### Change in volume per atom and distance to the site's neighbours across point defects in crystals that contain niobium

Each row holds one of 11 point defects in crystals that contain niobium, with its change in volume per atom and distance to the site's neighbours as calculated by r2SCAN+D3(BJ) in VASP 6.6.1.

| crystal | crystal structure | defect | change in volume (%) | mean distance to neighbours (Å) |
|---|---|---|---|---|
| NbWSe2S2 | P-6m2 | F-doped, cell of 24 atoms | -1.35 | 2.2906 |
| NbWS4 | P-6m2 | Re-doped, cell of 24 atoms | -1.58 | 2.3956 |
| NbMo3S8 | P-6m2 | 12.5% P | -0.24 | 2.3988 |
| NbMoSeS3 | P3m1 | P-doped, cell of 24 atoms | -0.32 | 2.4210 |
| NbSe2 | P6_3/mmc | P-doped, cell of 24 atoms | 1.01 | 2.4447 |
| NbMoTeSe3 | P3m1 | As-doped, cell of 24 atoms | -0.84 | 2.5417 |
| NbBr4 | C2/m | 12.5% Te | 3.24 | 2.6677 |
| NbW3SeS7 | P3m1 | 14.3% Sb | 2.92 | 2.8934 |
| NbW2MoSe8 | P-6m2 | 25% Bi | 3.50 | 2.8939 |
| NbWSe3S | P3m1 | 8.33% Bi | 1.34 | 2.9129 |
| Nb2W2Se7S | Pm | 14.3% Sb | 1.74 | 2.9339 |

The change in volume per atom ranges from -1.58 % for Re-doped NbWS4 to 3.50 % for NbW2MoSe8 with 25% Bi. In most cases, a crystal whose change in volume per atom is larger also has a larger distance to the site's neighbours. The tendency does not hold for NbBr4 with 12.5% Te and NbWSe3S with 8.33% Bi. Although NbBr4 with 12.5% Te has a larger change in volume per atom (3.24 %, against 1.34 % for NbWSe3S with 8.33% Bi), its distance to the site's neighbours of 2.6677 Å is smaller than the 2.9129 Å of NbWSe3S with 8.33% Bi.